The table lists the distance to the site's neighbours, gap between filled and empty levels and maximum atomic spin moment of 7 point defects in crystals that contain selenium. All values were calculated with PBE in the unnamed code.

```
crystal        crystal structure                             defect  mean distance to neighbours (Å)  gap between filled and empty levels (eV)  max. spin moment of an atom (μB)
InBiSe3                        –  Ca-doped, sheet, cell of 35 atoms                           2.9511                                      0.00                               0.1
TiSe2O6                   P2_1/c         Sb-doped, cell of 36 atoms                           2.1572                                      0.12                               0.1
Bi2Sb2Te2SeS3                  –                      25% Si, sheet                           2.1953                                      0.08                               0.1
Mg2ZnSe2S                  I-4m2                           11.1% As                           2.6738                                      0.00                               0.3
Zr2Sn2SeS7                    Cm          P-doped, cell of 24 atoms                           2.6687                                      0.04                               0.4
Mo3Se2S4                       –  Cl-doped, sheet, cell of 27 atoms                           2.5866                                      0.22                               0.5
MnSe                   rock salt         Al-doped, cell of 28 atoms                           2.6465                                      0.06                               4.2
```

The distance to the site's neighbours and the gap between filled and empty levels tend to move in opposite directions. A crystal with a larger distance to the site's neighbours usually has a smaller gap between filled and empty levels. The trend does not hold for Cl-doped Mo3Se2S4 and Sb-doped TiSe2O6. Cl-doped Mo3Se2S4 has a distance to the site's neighbours of 2.5866 Å and Sb-doped TiSe2O6 one of 2.1572 Å. Still, the gap between filled and empty levels of Cl-doped Mo3Se2S4 is larger: 0.22 eV against 0.12 eV.